The formation energy and band gap given here for 14 crystals of space group P1 that contain sulfur are computed values. They come from r2SCAN calculations carried out with VASP.

| crystal | formation energy (eV/atom) | band gap (eV) |
|---|---|---|
| SiGeS3O | -0.987 | 3.18 |
| ZrGe2S2O4 | -1.782 | 2.75 |
| Ba4SnPb3S8 | -1.545 | 1.70 |
| Ba4Se3S5 | -1.650 | 1.53 |
| ZnCu2SiSe3S | -0.540 | 1.34 |
| ZnCd2HgS4 | -0.676 | 1.19 |
| Be4Se3S5 | -0.477 | 1.00 |
| CdCu2GeS4 | -0.510 | 0.59 |
| TaNbS5 | -0.862 | 0.56 |
| InCuSeS | -0.569 | 0.00 |
| Cu2HgPbSeS3 | -0.286 | 0.00 |
| Cu3SbS4 | -0.256 | 0.00 |
| CuInS2 | -0.611 | 0.00 |
| Cu2HgGeS4 | -0.297 | 0.00 |

7 crystals in the table contain copper. Their mean band gap is 0.28 eV. The remaining crystals average 1.70 eV. Crystals with a higher formation energy tend to have a smaller band gap. The trend is not strict. Compare ZnCu2SiSe3S with TaNbS5. The formation energy is -0.540 eV/atom for ZnCu2SiSe3S and -0.862 eV/atom for TaNbS5. The band gap, however, is 1.34 eV for ZnCu2SiSe3S and 0.56 eV for TaNbS5, so that of ZnCu2SiSe3S is larger.